The table lists net spin moments per atom for 7 crystals of three elements, calculated with rSCAN in GPAW. Structural relaxation used a different method, rev-vdW-DF2. Mean atomic mass comes from the formula, not from the calculations.

```
crystal   structure  mean atomic mass (u)  net moment per atom (μB)
MnPSe3          R-3                  64.6                      0.00
ReWS4         P-6m2                  83.0                      0.15
ReWTe4        P-6m2                 146.7                      0.16
ReMoTe4       P-6m2                 132.1                      0.16
HfVSe4         C2/m                  90.9                      0.19
V2Ge2Te5      P-3m1                  98.3                      0.46
CrSBr          Pmmn                  54.7                      1.00
```

The largest net spin moment per atom belongs to CrSBr (1.00 μB), the smallest to MnPSe3 (0.00 μB). No clear link between mean atomic mass and net spin moment per atom appears here.